## Band gaps for crystals of space group R3m that contain germanium

This table holds calculated band gaps for 17 crystals of space group R3m that contain germanium. The calculations used HSE06 as implemented in VASP. All structures had been relaxed with PBEsol prior to the calculations. Mean atomic mass: from the formula, not computed.

| crystal | mean atomic mass (u) | band gap (eV) |
|---|---|---|
| GePb4TeSe4 | 134.49 | 0.661 |
| Ge4SnTe4S | 95.17 | 0.672 |
| Cs2GeI3Cl3 | 91.72 | 1.094 |
| Ge6BiAs | 89.96 | 0.000 |
| GeSnTeS | 87.75 | 0.387 |
| Ge2TeS | 76.23 | 0.553 |
| SiGe3 | 61.49 | 0.982 |
| Si2Ge3 | 54.81 | 1.008 |
| GeS | 52.34 | 0.428 |
| MgGeSeS | 51.99 | 1.358 |
| GeSn3O8 | 46.40 | 3.453 |
| Si3Ge | 39.22 | 1.093 |
| ZrTiGe2O6 | 38.03 | 3.544 |
| Si4Ge | 36.99 | 1.108 |
| Si6Ge | 34.45 | 1.112 |
| Ge2SiN4 | 32.77 | 3.245 |
| Si2GeN4 | 26.40 | 3.902 |

Where the band gap is larger, the mean atomic mass is usually lower. Compare Cs2GeI3Cl3 and GeS: band gap 1.094 eV against 0.428 eV, mean atomic mass 91.72 u against 52.34 u. Despite the larger band gap, Cs2GeI3Cl3 has the higher mean atomic mass. Of all entries, Si2GeN4 shows the largest band gap (3.902 eV) and Ge6BiAs the smallest band gap (0.000 eV). Of the listed crystals, 4 contain tellurium. Their mean band gap is 0.568 eV, against 1.717 eV for the remainder. For Cs2GeI3Cl3 and Si4Ge the band gap agrees closely (1.094 eV, 1.108 eV), while the mean atomic mass differs clearly (91.72 u, 36.99 u).